Mean nearest-neighbour distance and surface energy for a set of films with (010) faces

Listed below are the mean nearest-neighbour distance and surface energy of 7 films with (010) faces, as calculated with PET-OMat-S in UPET.

```
crystal           crystal structure    film  mean nearest-neighbour distance (Å)  surface energy (J/m²)
Ti2AlCo2Ir(010)                Amm2   3.8 Å                                2.391                   1.91
Ni2Pd3PtSi3(010)               Amm2  15.9 Å                                2.363                   1.75
TiAl4Ni(010)                   Amm2   3.9 Å                                2.509                   1.41
PdPtGe2(010)                 Pmc2_1  12.5 Å                                2.491                   1.35
Si3GeC2(010)                     Cc   5.0 Å                                1.947                   1.25
Y2Sc3N5(010)                   Immm   9.3 Å                                2.237                   1.01
SrGa2In2(010)                  Imm2   4.9 Å                                2.857                   0.48
```

Of all entries, Ti2AlCo2Ir(010) has the highest surface energy (1.91 J/m²) and SrGa2In2(010) the lowest (0.48 J/m²). In this table, mean nearest-neighbour distance and surface energy show no clear relation.